The table below gives the maximum shift of a host atom and defect formation energy for 15 lithium interstitials in crystals that contain nitrogen. All numbers come from MACE-MPA-0 calculations run in MACE.

```json
[
  {"crystal": "Ge3N4", "crystal structure": "P6_3/m", "defect": "Li interstitial, cell of 29 atoms", "max. shift of a host atom (Å)": 0.134, "defect formation energy (eV)": -0.9},
  {"crystal": "HC2N3", "crystal structure": "Cmc2_1", "defect": "Li interstitial, cell of 73 atoms", "max. shift of a host atom (Å)": 0.843, "defect formation energy (eV)": -0.8},
  {"crystal": "Si2SnN4", "crystal structure": "Cc", "defect": "Li interstitial, cell of 29 atoms", "max. shift of a host atom (Å)": 1.192, "defect formation energy (eV)": -0.1},
  {"crystal": "Al2PN", "crystal structure": "R3m", "defect": "Li interstitial, +0.75% biaxial strain in the (0001) plane, cell of 29 atoms", "max. shift of a host atom (Å)": 0.108, "defect formation energy (eV)": 0.0},
  {"crystal": "Ca2Mg4AsN3", "crystal structure": "Cm", "defect": "Li interstitial, cell of 51 atoms", "max. shift of a host atom (Å)": 0.472, "defect formation energy (eV)": 0.1},
  {"crystal": "AlGa4InN6", "crystal structure": "P3m1", "defect": "Li interstitial, cell of 37 atoms", "max. shift of a host atom (Å)": 0.120, "defect formation energy (eV)": 0.1},
  {"crystal": "SrMg2N2", "crystal structure": "P4mm", "defect": "Li interstitial, cell of 31 atoms", "max. shift of a host atom (Å)": 0.556, "defect formation energy (eV)": 0.2},
  {"crystal": "LiSiNO", "crystal structure": "Pca2_1", "defect": "Li interstitial, cell of 33 atoms", "max. shift of a host atom (Å)": 0.840, "defect formation energy (eV)": 0.3},
  {"crystal": "GaAlN2", "crystal structure": "P-4m2", "defect": "Li interstitial, cell of 33 atoms", "max. shift of a host atom (Å)": 0.099, "defect formation energy (eV)": 0.6},
  {"crystal": "AlGa2N3", "crystal structure": "P6_3mc", "defect": "Li interstitial, cell of 49 atoms", "max. shift of a host atom (Å)": 0.100, "defect formation energy (eV)": 0.7},
  {"crystal": "Ba2ZnN2", "crystal structure": "I4/mmm", "defect": "Li interstitial, cell of 26 atoms", "max. shift of a host atom (Å)": 0.260, "defect formation energy (eV)": 0.8},
  {"crystal": "Li16Nb2N8O", "crystal structure": "R-3", "defect": "Li interstitial, cell of 28 atoms", "max. shift of a host atom (Å)": 0.186, "defect formation energy (eV)": 1.0},
  {"crystal": "HfSi5N8", "crystal structure": "I-4", "defect": "Li interstitial, cell of 29 atoms", "max. shift of a host atom (Å)": 0.242, "defect formation energy (eV)": 1.2},
  {"crystal": "Si2Ge3SnN8", "crystal structure": "Imm2", "defect": "Li interstitial, cell of 29 atoms", "max. shift of a host atom (Å)": 0.227, "defect formation energy (eV)": 1.6},
  {"crystal": "YN", "crystal structure": "rock salt", "defect": "Li interstitial, cell of 33 atoms", "max. shift of a host atom (Å)": 0.216, "defect formation energy (eV)": 2.2}
]
```

The defect formation energy ranges from -0.9 eV for the Li interstitial in Ge3N4 to 2.2 eV for the Li interstitial in YN. I could not find a clear trend between the maximum shift of a host atom and the defect formation energy in this table.

The defect energies assume exchange of atoms with the pure elements. The defects themselves are neutral.